Below are the density of states near the Fermi level, mean nearest-neighbour distance and maximum atomic spin moment of 12 films that contain nickel, all calculated with PBEsol in the unnamed plane-wave code.

| crystal | crystal structure | film | DOS within 0.2 eV of the Fermi level (states/eV per atom) | mean nearest-neighbour distance (Å) | max. spin moment of an atom (μB) |
|---|---|---|---|---|---|
| FeNiB(010) | Ima2 | 7.5 Å | 0.80 | 2.03 | 2.4 |
| Fe2Ni3(10-11) | R-3m | 4.3 Å | 1.30 | 2.32 | 2.8 |
| CoNiCu(100) | I4mm | 3.7 Å | 1.29 | 2.33 | 1.8 |
| Fe3CoNi3(100) | Imm2 | 3.7 Å | 1.23 | 2.33 | 2.8 |
| Fe2Co3Ni(110) | Pmm2 | 4.0 Å | 1.08 | 2.36 | 2.8 |
| FeCoNi(11-20) | P3m1 | 4.9 Å | 1.24 | 2.37 | 2.9 |
| Ni5Pd(100) | C2/m | 7.5 Å | 1.71 | 2.39 | 0.8 |
| Fe5Ni4Pt(110) | P4/mmm | 7.2 Å | 1.07 | 2.44 | 3.0 |
| MnFe2Ni9(0001) | P-3m1 | 18.2 Å | 0.81 | 2.45 | 3.1 |
| MnFeNiPt(110) | P4mm | 9.5 Å | 0.84 | 2.47 | 3.9 |
| Co3Ni2Pt(001) | I4_1/amd | 5.3 Å | 1.59 | 2.50 | 2.0 |
| MnNiSb2(11-20) | – | 8 Å, Ni at the surface | 0.77 | 2.53 | 2.5 |

In terms of mean nearest-neighbour distance, the range runs from 2.03 Å for FeNiB(010) up to 2.53 Å for MnNiSb2(11-20). For these crystals, the maximum atomic spin moment does not follow the mean nearest-neighbour distance in any obvious way.